11 crystals of space group Cmmm. Columns: maximum atomic spin moment and degree of spin polarisation near the Fermi level. Values calculated with PBE, run in the unnamed plane-wave code.

| crystal | max. spin moment of an atom (μB) | degree of spin polarisation (%) |
|---|---|---|
| Co3Ni2Pd5 | 2.0 | 79 |
| Fe3Co2Pt | 2.9 | 73 |
| Fe5Co3Ni2 | 2.8 | 72 |
| CsRbFe4As4 | 0.9 | 72 |
| RbKFe4As4 | 0.9 | 70 |
| RbBaFe4As4 | 0.6 | 64 |
| FeCo | 2.6 | 62 |
| Fe5Pt | 2.7 | 50 |
| NbMn | 1.0 | 42 |
| MnW | 1.6 | 39 |
| Co3Ni2Ru5 | 1.1 | 5 |

Fe3Co2Pt has the largest maximum atomic spin moment in the table, 2.9 μB. RbBaFe4As4 has the smallest, 0.6 μB. Checked degree of spin polarisation near the Fermi level against maximum atomic spin moment: no clear connection in these data. The 3 crystals that contain rubidium average 0.8 μB in maximum atomic spin moment. The others average 2.1 μB. Degree of spin polarisation near the Fermi level is almost the same for Fe3Co2Pt and CsRbFe4As4, 73 % and 72 %. Maximum atomic spin moment differs clearly: 2.9 μB and 0.9 μB.